Sheets that contain selenium: mean nearest-neighbour distance and minimum direct gap

The table lists 12 sheets that contain selenium together with their mean nearest-neighbour distance and minimum direct gap, as calculated with r2SCAN+rVV10 in VASP.

\begin{tabular}{lrrr}
\hline
crystal & form & mean nearest-neighbour distance (Å) & minimum direct gap (eV) \\
\hline
AgBiP2Se6 & single layer & 2.327 & 1.86 \\
Ga2SeS & single layer & 2.394 & 2.87 \\
Mo2SeS3 & single layer & 2.421 & 1.74 \\
WMoSeS3 & single layer & 2.421 & 1.82 \\
Mo2Se3S & single layer & 2.465 & 1.61 \\
PtSe2 & single layer & 2.509 & 1.81 \\
In2SeS & single layer & 2.583 & 2.24 \\
ZrSeS & parallel, S over Zr & 2.608 & 1.48 \\
SnSeS & 5 layers & 2.627 & 0.89 \\
Sc2SnSe4 & single layer & 2.671 & 1.03 \\
InSbTeSe2 & single layer & 2.814 & 1.31 \\
BiSbTe2Se & single layer & 3.012 & 1.24 \\
\hline
\end{tabular}

As a rough rule here, the larger the minimum direct gap, the smaller the mean nearest-neighbour distance. In2SeS and Mo2SeS3 go against this. The minimum direct gap of In2SeS is larger (2.24 eV versus 1.74 eV), but its mean nearest-neighbour distance, 2.583 Å, is larger than the 2.421 Å of Mo2SeS3. The minimum direct gap is largest for Ga2SeS and smallest for SnSeS, with values of 2.87 eV and 0.89 eV.